### Calculated mean nearest-neighbour distance and degree of spin polarisation near the Fermi level of crystals that contain ruthenium

The table covers 8 crystals that contain ruthenium. Its columns give the mean nearest-neighbour distance and degree of spin polarisation near the Fermi level, as calculated with PBEsol in Quantum ESPRESSO 7.5.

```
crystal             mean nearest-neighbour distance (Å)  degree of spin polarisation (%)
NiPt2RuSi4 (Pm)                                  2.3785                                0
Co2RhRu (P3m1)                                   2.4816                                9
MnCoRu2 (P3m1)                                   2.4602                                8
RuPbO3 (I4/mcm)                                  2.0940                               35
BaSrRu2O6 (Fm-3m)                                2.1382                                8
Co3Ru (P6_3/mmc)                                 2.4643                               25
CoRu2 (Fmmm)                                     2.5149                               12
Mn3In2Ru3C2 (P4mm)                               2.1309                               25
```

The degree of spin polarisation near the Fermi level does not follow the mean nearest-neighbour distance in any clear way here. Whether all of these crystals can be made is not shown by such calculations. Some of them exist only on paper.